## Calculated maximum atomic spin moments for crystals of three elements

Using VASP and r2SCAN, we determined the maximum atomic spin moments of 12 crystals of three elements. The table summarizes these results. The geometries were taken from an earlier relaxation with PBE+U. Values of the mean atomic mass were taken from the formula of each crystal rather than from the calculations.

| crystal | structure | max. spin moment of an atom (μB) | mean atomic mass (u) |
|---|---|---|---|
| LuMn2O4 | I4_1/a | 3.34 | 49.8 |
| CsFe3F10 | Pma2 | 4.27 | 35.0 |
| Sr4V2O7 | Cmce | 1.77 | 43.4 |
| VMn4O8 | C2/m | 4.45 | 30.7 |
| VMnO3 | P2_1/c | 4.47 | 30.8 |
| YMn7O12 | Im-3 | 3.95 | 33.3 |
| Tl6FeO4 | P6_3mc | 3.93 | 122.4 |
| MnCr2O5 | Cmcm | 3.34 | 29.9 |
| La4Fe3O10 | I4/mmm | 3.97 | 52.0 |
| Y3NiO6 | Cmc2_1 | 1.89 | 42.1 |
| Li2Co2O3 | P4_32_12 | 2.48 | 25.7 |
| V4In2O9 | C2/m | 1.13 | 38.5 |

The largest maximum atomic spin moment in the table was found for VMnO3, at 4.47 μB, and the smallest for V4In2O9, at 1.13 μB. No clear relation between the maximum atomic spin moment and the mean atomic mass was found in this table. The 5 crystals that contain manganese had a mean maximum atomic spin moment of 3.91 μB, compared with 2.78 μB for the others.